Each row below is one of 18 crystals of three elements, with its refractive index, static permittivity, maximum zone-centre phonon frequency without LO shift and mean nearest-neighbour distance as calculated by the unnamed code using r2SCAN.

| crystal | structure | long-wavelength refractive index | static relative permittivity | max. phonon at Γ, no LO shift (cm⁻¹) | mean nearest-neighbour distance (Å) |
|---|---|---|---|---|---|
| Zn4Te3Se | Pm | 2.719 | 10.1 | 201.7 | 2.5543 |
| BSbO4 | I4_1/amd | 2.038 | 11.9 | 975.1 | 1.5740 |
| Al3InO6 | R-3 | 1.804 | 10.1 | 731.4 | 1.8877 |
| ScAl3O6 | R-3 | 1.822 | 11.7 | 732.2 | 1.8792 |
| Hf3SnO8 | P-43m | 2.175 | 35.0 | 735.2 | 2.0574 |
| LiSbO3 | R-3 | 1.830 | 10.1 | 659.1 | 1.9935 |
| Sc2InN3 | Immm | 2.897 | 41.2 | 559.8 | 2.2379 |
| PaNa3F8 | I4/mmm | 1.480 | 6.1 | 542.0 | 2.2545 |
| KNbO3 | R-3 | 1.894 | 11.6 | 787.6 | 2.0562 |
| Ca2MgO3 | P-3m1 | 1.858 | 13.7 | 570.9 | 2.2841 |
| Ca4ClF7 | Pm | 1.515 | 8.0 | 422.8 | 2.2921 |
| Al3As2P | Imm2 | 2.813 | 10.0 | 421.8 | 2.4031 |
| GaHO2 | Pmn2_1 | 1.909 | 11.9 | 2807.2 | 1.3814 |
| Li3VO4 | Pmn2_1 | 1.750 | 6.5 | 852.6 | 1.8024 |
| Al5InAs6 | Pmm2 | 2.952 | 10.9 | 383.5 | 2.4687 |
| Al5Ga3N8 | Pm | 2.148 | 8.8 | 810.5 | 1.8977 |
| GaAl3N4 | Pm | 2.115 | 8.5 | 748.6 | 1.8935 |
| NaNbO3 | R-3 | 1.935 | 14.1 | 794.8 | 1.9829 |

Crystals with a larger mean nearest-neighbour distance tend to have a lower maximum zone-centre phonon frequency without LO shift, though not in every case. The trend does not hold for KNbO3 and Al3InO6. KNbO3 has a larger mean nearest-neighbour distance than Al3InO6 (2.0562 Å and 1.8877 Å). Its maximum zone-centre phonon frequency without LO shift of 787.6 cm⁻¹ is still higher than the 731.4 cm⁻¹ of Al3InO6. If you split the table, the 3 crystals that contain gallium come to a mean maximum zone-centre phonon frequency without LO shift of 1455.4 cm⁻¹, compared with 624.7 cm⁻¹ for the rest. The highest maximum zone-centre phonon frequency without LO shift in this set belongs to GaHO2 (2807.2 cm⁻¹). The lowest belongs to Zn4Te3Se (201.7 cm⁻¹).